# Films with (0001) faces: calculated ionisation energy and band gap

Here we look at 6 films with (0001) faces. Their ionisation energy and band gap, as listed below, are results of calculations with rSCAN, performed in GPAW. The crystal structures used here had previously been relaxed with PBE.

```
crystal,crystal structure,film,ionisation energy (eV),band gap (eV)
Ge(0001),P6_3/mmc,"10.1 Å, H-capped",4.587,0.36
Rh2S3(0001),–,"8 Å, Rh at the surface",5.332,0.31
Rh4Ir2S9(0001),–,"8 Å, Ir at the surface",5.470,0.25
In2Rh4S9(0001),–,"8 Å, In at the surface",5.675,1.25
Al2Rh4S9(0001),–,"8 Å, Al at the surface",6.466,1.06
Ga2O3(0001),R-3c,6.8 Å,7.561,3.49
```

The band gap ranges from 0.25 eV for Rh4Ir2S9(0001) to 3.49 eV for Ga2O3(0001). There is a general tendency for the band gap to be larger where the ionisation energy is higher. The tendency does not hold for every pair. Compare Rh4Ir2S9(0001) and Ge(0001): Rh4Ir2S9(0001) has the higher ionisation energy (5.470 eV against 4.587 eV), while its band gap is smaller (0.25 eV against 0.36 eV).